Here we look at 6 crystals that contain thallium. Their band gaps were calculated with PBE+SOC, using FLEUR, and are given in the table. We did not relax the structures in this step. They had already been relaxed with PBEsol. We did not need any calculation for the mean atomic mass, because it comes straight from the formula.

```
crystal,structure,band gap (eV),mean atomic mass (u)
TlCl,rock salt,2.13,119.9
TlBr,rock salt,1.84,142.1
TlI,rock salt,1.65,165.6
GaTlBi2,P4/mmm,0.00,173.0
InTlBi2,P4/mmm,0.00,184.3
InTl2Bi3,P-3m1,0.00,191.8
```

In TlCl 2.13 eV, TlBr 1.84 eV, TlI 1.65 eV, only one element is replaced, each time by the one below it in the same group, and the band gap keeps falling. Crystals with a higher mean atomic mass mostly have a smaller band gap. On average, the band gap is 0.00 eV for the 3 crystals that contain bismuth and 1.87 eV for the rest.